## Calculated density and lattice parameter a for a set of crystals of space group P4/nmm that contain arsenic

Below are SevenNet-l3i5 values of density and lattice parameter a for 20 crystals of space group P4/nmm that contain arsenic, obtained with SevenNet.

| crystal | density (g/cm³) | a (Å) |
|---|---|---|
| SrAu2As2 | 9.16 | 4.58 |
| SrPt2As2 | 10.15 | 4.51 |
| SrPd2As2 | 7.28 | 4.48 |
| MnZnAs | 6.70 | 4.34 |
| SrNi2As2 | 6.68 | 4.26 |
| ThAsSe | 8.72 | 4.14 |
| SrZnAsF | 5.20 | 4.13 |
| MgCuAs | 5.36 | 3.98 |
| YZnAsO | 5.76 | 3.98 |
| NaFeAs | 4.79 | 3.94 |
| TbCuAs2 | 8.15 | 3.92 |
| LiBeAs | 3.46 | 3.75 |
| MnFeAs | 7.77 | 3.72 |
| LiFeAs | 5.05 | 3.70 |
| ZrCuSiAs | 6.54 | 3.68 |
| LiZrSiAs | 4.89 | 3.67 |
| LiMnAs | 5.15 | 3.66 |
| Fe2As | 8.06 | 3.62 |
| Mn2As | 7.42 | 3.61 |
| NiRhAs | 9.76 | 3.61 |

Lattice parameter a and density show no clear relation in this table. The lattice parameter a barely separates LiBeAs (3.75 Å) from MnFeAs (3.72 Å), whereas the density does: 3.46 g/cm³ against 7.77 g/cm³.

The 4 crystals that contain lithium have a mean density of 4.64 g/cm³, against 7.34 g/cm³ for the rest. SrPt2As2 has the highest density (10.15 g/cm³), LiBeAs the lowest (3.46 g/cm³).